Calculations with PBE in GPAW gave the Fermi velocity and density of states near the Fermi level of 11 crystals of space group R-3m, which are listed in the table. Relaxed structures were taken from prior PBEsol calculations. The column of mean atomic mass was derived from the chemical formula alone and was not calculated.

\begin{tabular}{lrrr}
\hline
crystal & mean Fermi velocity (×10⁵ m/s) & DOS within 0.2 eV of the Fermi level (states/eV per atom) & mean atomic mass (u) \\
\hline
CaSi2 & 4.013 & 0.234 & 32.1 \\
NaMoO2 & 6.235 & 0.267 & 37.7 \\
NaSnS2 & 3.544 & 0.528 & 51.5 \\
MnFe3 & 2.846 & 1.123 & 55.6 \\
TiCu & 3.451 & 1.083 & 55.7 \\
FeNi & 3.457 & 0.901 & 57.3 \\
NbCu & 5.354 & 0.857 & 78.2 \\
FePd & 4.005 & 0.813 & 81.1 \\
CoAg & 3.461 & 1.038 & 83.4 \\
FePt & 4.511 & 0.741 & 125.5 \\
PtTe & 8.149 & 0.464 & 161.3 \\
\hline
\end{tabular}

Of all entries, PtTe had the highest Fermi velocity, at 8.149 ×10⁵ m/s, and MnFe3 the lowest, at 2.846 ×10⁵ m/s. A higher Fermi velocity tended to go with a lower density of states near the Fermi level in this table. Not every pair followed it. NbCu had a higher Fermi velocity than NaSnS2 (5.354 ×10⁵ m/s against 3.544 ×10⁵ m/s), but a density of states near the Fermi level of 0.857 states/eV per atom, which was higher than the 0.528 states/eV per atom of NaSnS2. PtTe compared with CaSi2 is an exception too. Although the Fermi velocity of PtTe is higher (8.149 ×10⁵ m/s against 4.013 ×10⁵ m/s), its density of states near the Fermi level is higher: 0.464 states/eV per atom against 0.234 states/eV per atom. With almost equal Fermi velocities, 4.013 ×10⁵ m/s for CaSi2 and 4.005 ×10⁵ m/s for FePd, the two crystals still differed clearly in density of states near the Fermi level: 0.234 states/eV per atom against 0.813 states/eV per atom.